Calculations with r2SCAN, run in VASP 6.6.1, provide the maximum atomic spin moments of the 10 crystals of two elements in the table below. We use crystal structures that PBE relaxed beforehand. Unlike the other columns, the mean atomic mass comes from the formula alone, not from the calculations.

```
crystal,structure,mean atomic mass (u),max. spin moment of an atom (μB)
CrSe,zinc blende,65,3.9
Mn3Sn,P6_3/mmc,71,3.1
Fe2Ni3,Immm,58,3.0
FeSn,P6/mmm,87,2.5
Co7Pd3,P3m1,73,2.1
Co3Ag,Cu3Au type,71,2.0
CoMo3,P4/mmm,87,1.8
HfCo2,cubic Laves,99,1.3
VO2,rutile,28,1.1
NiCu,P4/nmm,61,0.6
```

Of all entries, CrSe has the largest maximum atomic spin moment, at 3.9 μB, and NiCu the smallest maximum atomic spin moment, at 0.6 μB. In this table, the mean atomic mass and the maximum atomic spin moment show no clear relation.